# Crystals that contain iron, volume per atom and net spin moment per atom from calculation

The table lists the calculated volume per atom and net spin moment per atom of 11 crystals that contain iron, obtained with PBE in VASP. Mean atomic masses derive from the formulas, not from the calculations.

| crystal | structure | mean atomic mass (u) | volume per atom (Å³) | net moment per atom (μB) |
|---|---|---|---|---|
| Hf5V4Fe11 | I4/m | 85.5 | 13.66 | 0.38 |
| BaFe2S4 | I4/m | 53.9 | 22.10 | 0.00 |
| CrFe2GeC | Cmcm | 49.7 | 10.77 | 0.55 |
| Mn8Fe4B | Fd-3m | 51.8 | 11.98 | 0.76 |
| Al5Fe2Si5 | Cmcm | 32.3 | 14.75 | 0.00 |
| CaGa9Fe | P6_3/mmc | 65.8 | 18.16 | 0.00 |
| Ga2FeF9 | P-3m1 | 30.5 | 14.31 | 0.42 |
| CsFeTe2 | C2/c | 111.0 | 39.68 | 0.00 |
| SrFe2Sn9 | P6/mmm | 105.6 | 26.22 | 0.36 |
| LaIn2Fe4Ni5 | P4/mbm | 73.8 | 14.56 | 0.99 |
| FeCo2NiPt4 | P-4m2 | 126.6 | 13.58 | 1.05 |

Volume per atom and net spin moment per atom tend to move in opposite directions, a larger volume per atom mostly going with a smaller net spin moment per atom. SrFe2Sn9 departs from this: its volume per atom is larger than that of Al5Fe2Si5 (26.22 Å³ against 14.75 Å³), yet its net spin moment per atom is larger (0.36 μB against 0.00 μB). LaIn2Fe4Ni5 and Hf5V4Fe11 also depart from the tendency: LaIn2Fe4Ni5 has the larger volume per atom (14.56 Å³ against 13.66 Å³), yet its net spin moment per atom is larger (0.99 μB against 0.38 μB). The volume per atom of Hf5V4Fe11 (13.66 Å³) is close to that of FeCo2NiPt4 (13.58 Å³), while the net spin moment per atom is 0.38 μB and 1.05 μB respectively.